The table below lists the elastic constant C12, longitudinal speed of sound and minimum optical phonon frequency of 13 crystals that contain scandium. All values were calculated with PET-OMAD-S in UPET.

| crystal | C12 (GPa) | longitudinal speed of sound (km/s) | min. optical phonon at Γ (cm⁻¹) |
|---|---|---|---|
| NaSc2HgTe4 (P4/mmm) | 19.9 | 3.62 | -35.88 |
| ScAl2InN4 (P4mm) | 51.3 | 7.21 | 14.03 |
| Sc2CdSe4 (I-4) | 17.9 | 2.76 | 49.42 |
| CsScSe2 (R-3m) | 21.9 | 3.90 | 63.69 |
| YSc2Ga2N5 (R3m) | 135.2 | 7.17 | 73.41 |
| ScAlBi2 (R-3m) | 39.8 | 3.31 | 73.90 |
| Sc3GaIn2N6 (P3m1) | 121.9 | 7.32 | 74.52 |
| Y2ScInN4 (P4mm) | 75.5 | 7.11 | 83.95 |
| LuScBiSb (R3m) | 35.5 | 3.17 | 84.69 |
| LaScO3 (P-6m2) | 112.0 | 6.50 | 127.85 |
| ScInN2 (I4_1/amd) | 104.8 | 7.03 | 144.04 |
| ScAlP2 (R-3m) | 63.6 | 7.27 | 179.45 |
| ScAl2N3 (I-4m2) | 66.9 | 8.98 | 209.76 |

The longitudinal speed of sound ranges from 2.76 km/s for Sc2CdSe4 to 8.98 km/s for ScAl2N3. As a rule, a higher elastic constant C12 goes with a higher longitudinal speed of sound, though the rule need not hold for every pair.

The tendency does not hold for YSc2Ga2N5 and ScAl2N3. Although the elastic constant C12 is higher for YSc2Ga2N5, at 135.2 GPa compared with 66.9 GPa, its longitudinal speed of sound of 7.17 km/s is lower than the 8.98 km/s of ScAl2N3. The comparison of LaScO3 and ScAl2InN4 likewise runs against the tendency. LaScO3 has an elastic constant C12 of 112.0 GPa, which is higher than the 51.3 GPa of ScAl2InN4. Its longitudinal speed of sound of 6.50 km/s is nevertheless lower than the 7.21 km/s of ScAl2InN4. A mean longitudinal speed of sound of 7.47 km/s holds for the 6 crystals that contain nitrogen. The rest have a mean of 4.36 km/s. By convention, the table reports imaginary phonon frequencies with a negative sign. Any negative entry therefore marks the structure as unstable in this form.